Density of states near the Fermi level and mean nearest-neighbour distance of films with (110) faces

The table lists density of states near the Fermi level and mean nearest-neighbour distance for 7 films with (110) faces, calculated with PBEsol in VASP.

| crystal | crystal structure | film | DOS within 0.2 eV of the Fermi level (states/eV per atom) | mean nearest-neighbour distance (Å) |
|---|---|---|---|---|
| NiCu(110) | CsCl type | 9.8 Å | 1.3 | 2.40 |
| TaTe3S(110) | – | 9 Å, S at the surface | 0.5 | 2.63 |
| In2PbTe3(110) | – | 13 Å, Pb at the surface | 0.3 | 3.02 |
| WMo(110) | – | 9 Å, Mo at the surface | 0.9 | 2.65 |
| ScAg(110) | CsCl type | 7.2 Å | 1.2 | 2.86 |
| NiSiGe(110) | half-Heusler | 9.8 Å | 0.3 | 2.35 |
| NiAu2Sn3(110) | – | 15 Å, Ni at the surface | 0.5 | 2.75 |

Mean nearest-neighbour distance and density of states near the Fermi level look unrelated across these entries. In2PbTe3(110) has the largest mean nearest-neighbour distance in the table, 3.02 Å, and NiSiGe(110) the smallest, 2.35 Å.